Below are calculated density, mean nearest-neighbour distance and lattice parameter c for 6 crystals of space group P-4m2. Method: PBE+U, program: Quantum ESPRESSO.

| crystal | density (g/cm³) | mean nearest-neighbour distance (Å) | c (Å) |
|---|---|---|---|
| ZrTiO4 | 5.153 | 2.00 | 5.267 |
| Li4Ti2SiGeO10 | 3.261 | 1.79 | 4.507 |
| Zn2TeSe | 5.271 | 2.55 | 5.951 |
| Pb2TeSe | 5.757 | 3.03 | 7.084 |
| ZrHfO4 | 8.074 | 2.08 | 5.262 |
| ZrGeO4 | 5.719 | 1.96 | 5.512 |

Of all the crystals here, Li4Ti2SiGeO10 has the smallest mean nearest-neighbour distance, 1.79 Å, and Pb2TeSe the largest, 3.03 Å. Lattice parameter c and mean nearest-neighbour distance tend to move together here. The crystals with a larger lattice parameter c mostly show a larger mean nearest-neighbour distance. ZrGeO4 and ZrHfO4 go against this. ZrGeO4 has the larger lattice parameter c of the two (5.512 Å against 5.262 Å), yet its mean nearest-neighbour distance is smaller: 1.96 Å against 2.08 Å.